## Calculated formation energy, mean nearest-neighbour distance and density for crystals that contain aluminium

Below you'll find the formation energy, mean nearest-neighbour distance and density of 10 crystals that contain aluminium. Everything was calculated in UPET 0.3.1 at the PET-OMat-S level.

| crystal | structure | formation energy (eV/atom) | mean nearest-neighbour distance (Å) | density (g/cm³) |
|---|---|---|---|---|
| Al3BP4 | P-43m | -0.4228 | 2.1748 | 2.44 |
| Al4SbAs2P | Cm | -0.3990 | 2.4581 | 3.50 |
| Al3GaAs3P | Pm | -0.4744 | 2.4349 | 3.69 |
| AlGa2InP4 | Pm | -0.4050 | 2.4034 | 3.79 |
| YAl2SiGe | P3m1 | -0.3993 | 2.6085 | 3.93 |
| TiAl2Cu | Pmn2_1 | -0.3047 | 2.6131 | 4.61 |
| Al2Ni | C2/m | -0.3939 | 2.5090 | 4.63 |
| NbAl6Mo | C2/m | -0.3538 | 2.6970 | 4.67 |
| Al3NiCuIr | Cmcm | -0.4614 | 2.4851 | 8.14 |
| TiNbAl2Pt4 | P4/mmm | -0.8081 | 2.7605 | 13.02 |

In most cases, a crystal with a larger mean nearest-neighbour distance also has a higher density. One exception is TiAl2Cu against Al3NiCuIr: TiAl2Cu has the larger mean nearest-neighbour distance (2.6131 Å versus 2.4851 Å), but its density is lower, 4.61 g/cm³ versus 8.14 g/cm³. Likewise, for Al4SbAs2P and AlGa2InP4 the mean nearest-neighbour distance is larger for Al4SbAs2P (2.4581 Å vs. 2.4034 Å), while the density of Al4SbAs2P is lower, 3.50 g/cm³ against 3.79 g/cm³.